Here we report the defect formation energy, outward shift of the neighbours and maximum shift of a host atom for 8 point defects in crystals that contain silicon, all calculated with SevenNet-0 using SevenNet 0.13.0.

```
crystal     crystal structure                                              defect  defect formation energy (eV)  mean outward shift of neighbours (Å)  max. shift of a host atom (Å)
TiSiC2                   P3m1   Si-on-Ti antisite (site 2 of 2), cell of 32 atoms                          0.12                                 -0.13                            0.2
Ti2NbSi2               P4/mbm                 Nb-on-Ti antisite, cell of 30 atoms                          0.25                                  0.02                            0.0
HfTaSi                   Pnma                 Ta-on-Hf antisite, cell of 24 atoms                          0.50                                 -0.02                            0.1
Si3Sn                   P-4m2  Sn-on-Si antisite (next to 4 Si), cell of 32 atoms                          0.65                                  0.18                            0.2
Sr2Ni2SiGe               Pmm2                        Si vacancy, cell of 23 atoms                          1.97                                  0.31                            0.3
Si3Ge                      R3          Si vacancy (site 3 of 5), cell of 23 atoms                          2.37                                 -0.20                            0.2
Mn3Si                   Fm-3m                        Si vacancy, cell of 31 atoms                          2.79                                 -0.02                            0.0
LaAlSi                 I4_1md                        La vacancy, cell of 29 atoms                          3.06                                 -0.01                            0.1
```

Across these crystals, the outward shift of the neighbours and the maximum shift of a host atom do not relate in any obvious pattern.